This log entry collects the surface energy and mean nearest-neighbour distance of 19 films that contain indium, calculated at the PET-OMAD-S+D3(BJ) level in UPET.

| crystal | crystal structure | film | surface energy (J/m²) | mean nearest-neighbour distance (Å) |
|---|---|---|---|---|
| In2S3(0001) | R-3c | 8.8 Å | 0.34 | 2.56 |
| InAs(10-10) | wurtzite | 7.4 Å | 0.70 | 2.58 |
| CuInS2(110) | I-42d | 5.8 Å | 0.75 | 2.26 |
| AlIn2SbAs2(100) | Imm2 | 6.5 Å | 0.80 | 2.57 |
| AlIn2AsP2(11-20) | P3m1 | 4.1 Å | 0.81 | 2.42 |
| In5SbP4(11-20) | R3m | 8.5 Å | 0.82 | 2.55 |
| Al3In2As4P(010) | Imm2 | 4.1 Å | 0.84 | 2.42 |
| AlGaInAs3(010) | Imm2 | 10.3 Å | 0.91 | 2.47 |
| GaIn2AsP2(100) | Imm2 | 8.2 Å | 0.91 | 2.45 |
| Al3In2As5(100) | Imm2 | 6.2 Å | 0.95 | 2.48 |
| Ga2In3AsP4(010) | Imm2 | 8.1 Å | 0.97 | 2.43 |
| Al4InP5(11-20) | R3m | 7.8 Å | 1.18 | 2.34 |
| YIn2N3(010) | Immm | 7.2 Å | 1.40 | 2.30 |
| GaInN2(11-20) | P3m1 | 6.8 Å | 1.75 | 1.94 |
| InN(110) | zinc blende | 5.3 Å | 1.84 | 2.08 |
| ScAlIn2N4(010) | Cm | 5.1 Å | 1.97 | 1.95 |
| Sc5InN6(100) | C2/m | 13.7 Å | 1.99 | 2.20 |
| Ga3InN4(010) | Cm | 8.2 Å | 1.99 | 1.92 |
| YScInN3(11-20) | P3m1 | 6.7 Å | 2.58 | 2.14 |

Range of surface energy: from 0.34 J/m² for In2S3(0001) up to 2.58 J/m² for YScInN3(11-20). Sorting by mean nearest-neighbour distance roughly reverses the order by surface energy, with a larger mean nearest-neighbour distance usually meaning a lower surface energy. An exception is Al3In2As5(100) against CuInS2(110). Its mean nearest-neighbour distance is larger (2.48 Å against 2.26 Å), yet its surface energy is higher (0.95 J/m² against 0.75 J/m²). A further pair goes against the trend as well. Compared with AlIn2AsP2(11-20), AlGaInAs3(010) has the larger mean nearest-neighbour distance, 2.47 Å against 2.42 Å, but its surface energy, at 0.91 J/m², is higher than the 0.81 J/m² of AlIn2AsP2(11-20). Among the 3 crystals that contain scandium, the mean surface energy comes to 2.18 J/m², while the others have a mean of 1.06 J/m².